Below you will find 17 crystals that contain phosphorus. Their volumes per atom were calculated with PBEsol, and SIESTA was the program used. Unlike the other columns, the mean atomic mass comes from the formula alone, not from the calculations.

| crystal | volume per atom (Å³) | mean atomic mass (u) |
|---|---|---|
| In4Sb3P (Cm) | 32.61 | 106.94 |
| Mg4PbSb2P2 (P4/mmm) | 26.74 | 67.77 |
| CsTi2P2 (I4/mmm) | 25.41 | 58.12 |
| Ga3In3As5P (P1) | 25.36 | 79.93 |
| Ga2In2SbP3 (Amm2) | 25.12 | 72.97 |
| NbPS4 (I-4) | 24.48 | 42.02 |
| AlGa3InAs4P (Cm) | 23.65 | 68.16 |
| Al5As4P (R3m) | 22.75 | 46.56 |
| SrAgP (P6_3/mmc) | 22.72 | 75.49 |
| Ca2TiGeP4 (I-4) | 22.51 | 40.57 |
| InBSbP (Pmm2) | 21.57 | 69.59 |
| Zn3AsP (Cmme) | 19.30 | 60.41 |
| LaNiPS (P4/nmm) | 18.24 | 65.16 |
| Pd2AsP3 (P1) | 17.23 | 63.45 |
| HfNbP2 (P-3m1) | 16.74 | 83.34 |
| TaNb2P3 (Immm) | 15.92 | 76.61 |
| Cu3P (P6_3/mmc) | 12.29 | 55.40 |

Among these crystals, In4Sb3P has the largest volume per atom (32.61 Å³). The smallest value, 12.29 Å³, is found for Cu3P. Next, look at mean atomic mass against volume per atom. Here the values do not follow any clear pattern. The 4 crystals that contain antimony have a mean volume per atom of 26.51 Å³. For the others, the mean is 20.51 Å³.